In this exercise we examine 7 films that contain chlorine. The table reports their minimum direct gap, ionisation energy and electron affinity, each calculated with HSE06 as implemented in Quantum ESPRESSO 7.5. The geometries were not optimized anew: they had been relaxed beforehand with r2SCAN.

\begin{tabular}{lrrrrr}
\hline
crystal & crystal structure & film & minimum direct gap (eV) & ionisation energy (eV) & electron affinity (eV) \\
\hline
Ca3Cl2F4(111) & – & 9 Å, Cl at the surface & 6.9 & 9.56 & 2.646 \\
CdCl2(001) & Pnnm & 3.9 Å & 4.7 & 8.82 & 4.138 \\
CaCl2(001) & Pnnm & 8.2 Å & 6.4 & 8.06 & 1.689 \\
LiCl(110) & rock salt & 7.2 Å & 6.3 & 7.69 & 1.416 \\
BaClF(100) & P4/nmm & 8.7 Å & 6.2 & 7.19 & 0.951 \\
YH2Cl(11-20) & P6/mmm & 3.8 Å & 4.0 & 6.85 & 2.813 \\
CsAgCl2(001) & Cmcm & 11.1 Å & 4.1 & 6.44 & 2.316 \\
\hline
\end{tabular}

The largest minimum direct gap in the table belongs to Ca3Cl2F4(111) (6.9 eV), the smallest to YH2Cl(11-20) (4.0 eV). A general tendency may be observed here: the larger the minimum direct gap, the higher, as a rule, the ionisation energy. One exception is LiCl(110). Its minimum direct gap of 6.3 eV exceeds the 4.7 eV of CdCl2(001), while its ionisation energy, at 7.69 eV, is lower than that of CdCl2(001), at 8.82 eV.